The table lists the distance to the site's neighbours, change in volume per atom and substitution energy of 10 boron-doped crystals, calculated with PET-OMAD-S in UPET 0.3.1.

```
crystal   crystal structure                     defect  mean distance to neighbours (Å)  change in volume (%)  substitution energy (eV)
ZnCdTe2               P-4m2  B-doped, cell of 32 atoms                           2.3311                -2.129                       2.6
SiGeO4                 Cmmm  B-doped, cell of 24 atoms                           1.9472                 0.141                       1.6
Zr4C3N                 R-3m  B-doped, cell of 32 atoms                           2.3565                 0.687                       1.3
SiSn                    R3m  B-doped, cell of 30 atoms                           2.3009                -2.796                       0.9
Si3Ge2Sn               P3m1  B-doped, cell of 24 atoms                           2.1752                -3.985                       0.7
Ge                  diamond  B-doped, cell of 54 atoms                           2.1407                -2.018                       0.7
SiGe3                  R-3m  B-doped, cell of 32 atoms                           2.1325                -2.825                       0.6
Si3Ge4Sn         I2_12_12_1  B-doped, cell of 32 atoms                           2.1105                -2.941                       0.6
Si5Ge3C2                R3m  B-doped, cell of 30 atoms                           2.1072                 0.512                      -1.0
GePb2C                  R3m  B-doped, cell of 28 atoms                           2.3924                -0.188                      -1.4
```

Within this set, the change in volume per atom and the substitution energy vary largely independently of each other.